We calculated the density of states near the Fermi level, formation energy and volume per atom of 16 crystals of space group P3m1 that contain carbon with PBE, using GPAW, and collect the values below. The mean atomic mass is not a result of the calculations. It follows directly from the formula.

| crystal | DOS within 0.2 eV of the Fermi level (states/eV per atom) | mean atomic mass (u) | formation energy (eV/atom) | volume per atom (Å³) |
|---|---|---|---|---|
| Nb2Si3C5 | 0.379 | 33.01 | −0.0145 | 12.0 |
| TiSiSnC | 0.776 | 51.67 | 0.5669 | 18.2 |
| HfTiCN | 0.396 | 63.09 | −1.1101 | 11.2 |
| Ge3Pb2C3 | 0.200 | 83.54 | 0.4616 | 17.6 |
| NbCrCN | 0.235 | 42.73 | −0.4475 | 9.7 |
| TaNbWC3 | 0.415 | 82.29 | −0.3709 | 11.0 |
| K2Sn2CS | 0.747 | 59.95 | 0.1176 | 25.7 |
| TaWC2 | 0.588 | 97.20 | 0.2557 | 13.5 |
| Si4SnPbC4 | 0.181 | 48.63 | 0.2963 | 15.1 |
| Ge7C | 0.073 | 65.05 | 0.3463 | 21.0 |
| TiTaC | 0.998 | 80.28 | −0.6280 | 13.5 |
| HfNbCN | 0.178 | 74.35 | −1.0635 | 11.5 |
| ZrSi2Ge2C | 0.463 | 50.78 | 0.1601 | 16.8 |
| HfGeSnC | 0.498 | 95.46 | 0.4274 | 19.9 |
| Ge4PbC3 | 0.211 | 66.72 | 0.8181 | 16.8 |
| NbCrC | 0.492 | 52.30 | −0.2728 | 12.0 |

Crystals with a larger volume per atom mostly have a higher formation energy as well. K2Sn2CS and Ge4PbC3 go against this tendency. K2Sn2CS has the larger volume per atom (25.7 Å³ against 16.8 Å³), yet its formation energy, 0.1176 eV/atom, is lower than that of Ge4PbC3, 0.8181 eV/atom. The mean volume per atom is 11.2 Å³ for the 5 crystals that contain niobium and 17.2 Å³ for the remaining ones. At the top of the volume per atom range stands K2Sn2CS with 25.7 Å³. At the bottom stands NbCrCN with 9.7 Å³.